### Gold vacancies and their calculated defect formation energy, maximum shift of a host atom and outward shift of the neighbours

The table below contains 7 gold vacancies, together with their defect formation energy, maximum shift of a host atom and outward shift of the neighbours as calculated in UPET 0.3.1 with PET-OMAD-S.

| crystal | crystal structure | defect | defect formation energy (eV) | max. shift of a host atom (Å) | mean outward shift of neighbours (Å) |
|---|---|---|---|---|---|
| Ga2InAu2 | P6_3/mmc | Au vacancy, cell of 29 atoms | 1.3 | 0.302 | −0.2 |
| Au5Sb | R32 | Au vacancy (next to 9 Au and 3 Sb), cell of 23 atoms | 0.3 | 0.130 | −0.1 |
| Cu3Au | P-6m2 | Au vacancy, cell of 35 atoms | 0.4 | 0.074 | −0.1 |
| TiAu | P4/nmm | Au vacancy, cell of 31 atoms | 2.0 | 0.071 | 0.0 |
| Ag2Au7 | P-31m | Au vacancy (next to 2 Ag and 10 Au), cell of 26 atoms | 0.7 | 0.065 | 0.0 |
| NaAu2 | cubic Laves | Au vacancy, cell of 23 atoms | 0.5 | 0.038 | 0.0 |
| MgAu | CsCl type | Au vacancy, cell of 31 atoms | 1.1 | 0.035 | 0.0 |

As a general tendency, the outward shift of the neighbours is smaller where the maximum shift of a host atom is larger. The maximum shift of a host atom is largest for the Au vacancy in Ga2InAu2, at 0.302 Å, and smallest for the Au vacancy in MgAu, at 0.035 Å.